On the mean nearest-neighbour distance and band gap of single layers that contain sulfur

For 10 single layers that contain sulfur I calculated the mean nearest-neighbour distance and band gap with PBE+D3(BJ), using SIESTA 5.4.2, and the following table sets out the results.

```
crystal   mean nearest-neighbour distance (Å)  band gap (eV)
BiSbS3                                 2.7136          0.828
Sn3Se5S                                2.6951          0.872
Bi3SbS6                                2.7587          0.960
Bi2Te2S                                3.0276          1.031
BiSbTe2S                               2.9521          1.202
SnS2                                   2.6099          1.493
Al2SeS                                 2.4015          2.065
Ga2SeS                                 2.4326          2.287
ZnCdP2S6                               2.1814          2.299
GaS                                    2.3667          2.503
```

I find the largest band gap for GaS, at 2.503 eV, and the smallest for BiSbS3, at 0.828 eV. Where the mean nearest-neighbour distance is larger, the band gap is mostly smaller. I would point to Bi2Te2S and BiSbS3 as a case that goes against this. Although Bi2Te2S has the larger mean nearest-neighbour distance (3.0276 Å, compared with 2.7136 Å), its band gap (1.031 eV) is larger than that of BiSbS3 (0.828 eV). BiSbTe2S and Sn3Se5S break the tendency too. I get a larger mean nearest-neighbour distance for BiSbTe2S (2.9521 Å, compared with 2.6951 Å for Sn3Se5S), but the band gap of BiSbTe2S is larger, at 1.202 eV compared with 0.872 eV.